Calculations with HSE06 in the unnamed plane-wave code provide the band gap and lattice parameter a of the 9 crystals of space group P6_3/mmc compiled below. The mean atomic mass follows from the formula alone and was not calculated.

| crystal | band gap (eV) | a (Å) | mean atomic mass (u) |
|---|---|---|---|
| ScTl3C3 | 0.0 | 3.7263 | 99.2 |
| LuIn3C3 | 1.0 | 3.6848 | 79.4 |
| LaN | 1.2 | 4.2847 | 76.5 |
| YN | 1.7 | 4.0091 | 51.5 |
| AlP | 0.0 | 4.0483 | 29.0 |
| ScAl3C3 | 0.7 | 3.3403 | 23.1 |
| Na2CO3 | 5.0 | 5.2180 | 17.7 |
| NaLiCO3 | 4.8 | 5.0618 | 15.0 |
| Li2CO3 | 5.8 | 4.8788 | 12.3 |

A mean band gap of 5.2 eV is found for the 3 crystals that contain oxygen, against 0.8 eV for the rest. For the majority of entries, a larger lattice parameter a is accompanied by a larger band gap. AlP and LuIn3C3 run counter to this trend. The lattice parameter a is 4.0483 Å for AlP and 3.6848 Å for LuIn3C3, whereas the band gap is 0.0 eV and 1.0 eV, so that the band gap of AlP is smaller despite its larger lattice parameter a.